Sheets that contain chlorine: band gap and electron affinity

The table below lists the band gap and electron affinity of 13 sheets that contain chlorine, all calculated with r2SCAN+rVV10 in the unnamed code.

| crystal | form | band gap (eV) | electron affinity (eV) |
|---|---|---|---|
| ZnCl2 | single layer | 5.34 | 2.821 |
| MnNiCl4 | single layer | 1.60 | 5.096 |
| CrClO | 2 layers | 1.60 | 4.806 |
| Sc2CCl2 | 3 layers | 1.11 | 5.034 |
| MnCl3 | 2 layers | 0.52 | 6.462 |
| CoCl2 | 4 layers | 1.52 | 5.357 |
| NiHgCl4 | single layer | 2.43 | 5.070 |
| MgNiCl4 | single layer | 2.56 | 5.056 |
| CrCl3 | 2 layers | 2.51 | 4.862 |
| CdNiCl4 | single layer | 2.58 | 5.082 |
| MgCl2 | single layer | 7.03 | 1.614 |
| LiBiBr2Cl2 | 2 layers | 3.21 | 3.828 |
| NiCl2 | single layer | 2.34 | 4.920 |

For electron affinity, the extremes are MnCl3 (6.462 eV), with the largest value, and MgCl2 (1.614 eV), with the smallest value. There is a general tendency for the band gap to be smaller in crystals whose electron affinity is larger. Exceptions exist. Take CdNiCl4: its electron affinity, 5.082 eV, is larger than that of CrClO, 4.806 eV. Yet its band gap, 2.58 eV, is larger than that of CrClO, 1.60 eV.